## Calculated longitudinal speed of sound, Debye temperature and lattice parameter a of crystals of the Cu3Au type that contain platinum

All entries in the table below, the longitudinal speed of sound, Debye temperature and lattice parameter a of 14 crystals of the Cu3Au type that contain platinum, are results of calculations with MACE-MPA-0 performed in MACE 0.3.16.

| crystal | longitudinal speed of sound (km/s) | elastic Debye temperature (K) | a (Å) |
|---|---|---|---|
| AuPt3 | 3.7 | 205.1 | 4.0101 |
| CuPt3 | 4.2 | 277.0 | 3.8886 |
| Pt3Sn | 3.9 | 222.4 | 4.0580 |
| AgPt3 | 3.8 | 239.7 | 3.9905 |
| ZnPt3 | 4.0 | 259.0 | 3.9270 |
| MnPt3 | 4.5 | 307.5 | 3.9293 |
| ScPt3 | 4.3 | 299.3 | 4.0208 |
| PdPt3 | 4.1 | 237.7 | 3.9611 |
| TaPt3 | 4.1 | 246.0 | 3.9884 |
| PtMo3 | 5.5 | 335.9 | 3.9718 |
| Au3Pt | 3.3 | 169.5 | 4.1146 |
| FePt3 | 4.6 | 320.2 | 3.9110 |
| Pd3Pt | 4.2 | 270.6 | 3.9513 |
| VPt3 | 4.8 | 347.0 | 3.9242 |

There is a general tendency for the lattice parameter a to be smaller where the Debye temperature is higher. The tendency breaks down for ScPt3 and PdPt3: ScPt3 has the higher Debye temperature of the two (299.3 K against 237.7 K), yet its lattice parameter a (4.0208 Å) is larger than that of PdPt3 (3.9611 Å). Likewise, PtMo3 and CuPt3 do not follow the general pattern: the Debye temperature is higher for PtMo3 (335.9 K) than for CuPt3 (277.0 K), while the lattice parameter a is larger for PtMo3 (3.9718 Å) than for CuPt3 (3.8886 Å). In the series CuPt3 3.8886 Å, AgPt3 3.9905 Å, AuPt3 4.0101 Å, only one element changes, moving down a group of the periodic table, and the lattice parameter a rises at every step.